## The lattice parameter a, density and band gap of crystals with the zinc-blende structure

Calculations with MS-PBEl in VASP 6.6.1 yield the lattice parameter a, density and band gap for 6 crystals with the zinc-blende structure. These values make up the table.

```
crystal  a (Å)  density (g/cm³)  band gap (eV)
HgSe      6.21            7.767            0.0
HgTe      6.56            7.737            0.0
HgS       5.97            7.276            0.0
InN       5.03            6.706            0.0
BAs       4.81            5.132            1.5
ZnS       5.44            4.010            2.5
```

The density is highest for HgSe (7.767 g/cm³). It is lowest for ZnS (4.010 g/cm³). The density and the band gap broadly run in opposite directions.